**A table of maximum zone-centre phonon frequency without LO shift and density for crystals that contain sulfur**

Below are the maximum zone-centre phonon frequency without LO shift and density of 14 crystals that contain sulfur. They come from PET-MAD-S 1.6+D3(BJ) calculations in UPET 0.3.1. The mean atomic mass comes from the chemical formula, not from the calculations.

```
crystal,structure,mean atomic mass (u),"max. phonon at Γ, no LO shift (cm⁻¹)",density (g/cm³)
H6C14SN2OF2,P-1,11,3193.43,1.63
Al4Se3S,P-6m2,47,457.52,3.25
Al4TeSeS2,P3m1,47,459.81,3.20
LiSbS2,P-3m1,48,338.74,3.99
Ga5InS6,Cm,55,374.01,4.10
SnSeS,P3m1,77,322.70,5.21
PdPt3S8,R-3m,79,353.08,6.93
Re3S4Cl,P-1,90,388.81,7.39
W3Se2S4,Cm,93,416.75,8.27
Cd3Hg2SeS4,I-4m2,95,285.70,6.05
Cd4Pb2TeS5,P3m1,96,290.36,5.47
Cd2TeS,P3m1,96,259.27,5.42
SbAsTe2S,R3m,97,216.95,5.78
Sb2SeSI2,P2_1/m,101,316.01,5.43
```

Crystals with a higher mean atomic mass tend to have a lower maximum zone-centre phonon frequency without LO shift. W3Se2S4 and LiSbS2 go against this trend. The mean atomic mass of W3Se2S4 is higher (93 u against 48 u). Yet its maximum zone-centre phonon frequency without LO shift is higher: 416.75 cm⁻¹ against 338.74 cm⁻¹.